In this example we computed the surface energy and mean nearest-neighbour distance of 11 films with (110) faces. Every calculation used PET-OMat-S and was run in UPET.

| crystal | crystal structure | film | surface energy (J/m²) | mean nearest-neighbour distance (Å) |
|---|---|---|---|---|
| FeCoNi2(110) | Pmmm | 8.0 Å | 2.09 | 2.44 |
| InP(110) | rock salt | 9.7 Å | 0.54 | 2.69 |
| FeRu2Si(110) | Heusler | 8.3 Å | 2.14 | 2.50 |
| Ti2SnBrN3(110) | P4/mmm | 8.6 Å | −0.31 | 2.12 |
| RbKCl2(110) | P4/mmm | 19.7 Å | 0.10 | 3.23 |
| MgV2O6(110) | C2/m | 9.8 Å | 0.51 | 1.75 |
| ZnCdSb4(110) | F222 | 4.6 Å | 0.28 | 2.78 |
| Pd2BC2(110) | I4/mmm | 8.2 Å | 0.81 | 1.71 |
| NbAs2(110) | I4/mmm | 7.2 Å | 0.72 | 2.66 |
| TaC(110) | zinc blende | 6.8 Å | 2.04 | 2.03 |
| CoPt(110) | P4/mmm | 7.5 Å | 2.18 | 2.58 |

Sorting the crystals by mean nearest-neighbour distance did not put the surface energy in any clear order. Looking down the mean nearest-neighbour distance column, we found the largest value for RbKCl2(110) (3.23 Å) and the smallest for Pd2BC2(110) (1.71 Å).